### Crystals that contain aluminium: transverse speed of sound and volume per atom

Listed here are 13 crystals that contain aluminium with their transverse speed of sound and volume per atom, all calculated with MACE-MPA-0 using MACE 0.3.16.

```
crystal	structure	transverse speed of sound (km/s)	volume per atom (Å³)
AlGaBN3	C222_1	5.329	9.1
ScAl2InN4	P2/m	4.858	10.4
YScAlN3	P2/m	4.766	11.6
Al2SiGeO7	Cm	4.600	10.8
Ti2Cr2AlN3	P6_3mc	4.479	10.4
KZr2AlO6	Fm-3m	3.786	14.7
MgHfAl2O6	P-3m1	3.360	10.7
LiAlGe	half-Heusler	3.164	17.9
TiAl4W	Amm2	3.114	15.3
AlCuRh	P3m1	2.649	13.6
Al3InSb3As	R3m	2.304	29.6
AlGaInSb3	P3m1	2.098	31.8
Al8CuAg3	C222	2.040	17.2
```

The largest volume per atom in the table belongs to AlGaInSb3, at 31.8 Å³, and the smallest to AlGaBN3, at 9.1 Å³. There is a general tendency for a larger volume per atom to be accompanied by a lower transverse speed of sound. The tendency does not hold for YScAlN3 and Ti2Cr2AlN3. Here the crystal with the larger volume per atom, YScAlN3 (11.6 Å³ against 10.4 Å³), has the higher transverse speed of sound (4.766 km/s against 4.479 km/s). For the 3 crystals that contain indium, the volume per atom averages 23.9 Å³. The remaining entries average 13.1 Å³.